**Mean nearest-neighbour distance, Fermi velocity and density of crystals that contain antimony**

This table holds calculated mean nearest-neighbour distance, Fermi velocity and density for 6 crystals that contain antimony. The calculations used vdW-DF-cx and were run in SIESTA 5.4.2.

```
crystal                mean nearest-neighbour distance (Å)  mean Fermi velocity (×10⁵ m/s)  density (g/cm³)
LaSb (rock salt)                                      3.24                             5.3             6.37
In2BiSb (P4mm)                                        3.08                             6.4             7.89
Pd2BiSb (P-6m2)                                       2.79                             8.5            10.34
Cu2SnSb (P-6m2)                                       2.63                             8.4             7.90
Rh2Sb (antifluorite)                                  2.61                             6.7             9.90
MnNiSb (half-Heusler)                                 2.54                             8.0             7.76
```

- In most cases, the crystal with the higher Fermi velocity also has the higher density.
- An exception: Cu2SnSb has a higher Fermi velocity than Rh2Sb (8.4 ×10⁵ m/s against 6.7 ×10⁵ m/s), yet its density of 7.90 g/cm³ is lower than the 9.90 g/cm³ of Rh2Sb.
- The Fermi velocity ranges from 5.3 ×10⁵ m/s for LaSb to 8.5 ×10⁵ m/s for Pd2BiSb.